### Computed densities of states near the Fermi level for a set of crystals that contain oxygen

This section turns to 9 crystals that contain oxygen, whose densities of states near the Fermi level were computed with WC as implemented in SIESTA 5.4.2 and are listed in the table that follows. The calculations start from crystal structures that had already been relaxed with PBEsol. It should be kept in mind that the mean atomic mass is determined by the formula and is not an outcome of the calculations.

| crystal | structure | DOS within 0.2 eV of the Fermi level (states/eV per atom) | mean atomic mass (u) |
|---|---|---|---|
| ZrCuO3 | R-3 | 0.867 | 40.6 |
| Fe2O3 | R-3c | 0.791 | 31.9 |
| RuPbO3 | I4/mcm | 0.641 | 71.3 |
| Nb2AsNO | P2/m | 0.545 | 58.1 |
| Sr2RuSnO6 | I4/m | 0.482 | 49.1 |
| LaTiO3 | cubic perovskite | 0.389 | 47.0 |
| BaVO3 | cubic perovskite | 0.334 | 47.3 |
| Sc2AlFeO6 | C2/m | 0.260 | 26.9 |
| Sr2ZrNbO6 | P4/mmm | 0.209 | 45.5 |

No clear relation between the mean atomic mass and the density of states near the Fermi level emerges from these results. Within this set, ZrCuO3 has the highest density of states near the Fermi level, at 0.867 states/eV per atom, whereas Sr2ZrNbO6 has the lowest density of states near the Fermi level, at 0.209 states/eV per atom.